# Computed values of formation energy and lattice parameter a for crystals of space group P3m1

The table below lists the formation energy and lattice parameter a of 7 crystals of space group P3m1, all of which I calculated with PBE+D3(BJ) in GPAW 26.7.0.

```
crystal     formation energy (eV/atom)  a (Å)
TaW3SeS7                        -0.948   3.20
NbReSe2S2                       -0.660   3.31
Mo4Te4Se3S                      -0.490   3.36
TiSnTe4                         -0.352   3.92
ReSnSe3S                        -0.096   3.51
BiSbTe                          -0.087   4.38
CuAu2Br2Cl                      -0.021   3.73
```

Crystals with a higher formation energy mostly have a larger lattice parameter a as well, though this is a tendency and not a strict rule. An example that breaks the pattern is ReSnSe3S compared with TiSnTe4. Its formation energy (-0.096 eV/atom) is higher than that of TiSnTe4 (-0.352 eV/atom), and still its lattice parameter a (3.51 Å) is smaller than the 3.92 Å of TiSnTe4. Of all the crystals in the table, BiSbTe has the largest lattice parameter a (4.38 Å) and TaW3SeS7 the smallest (3.20 Å). Whether all of these crystals can be made is not something calculations of this kind can show, and some are known only on paper.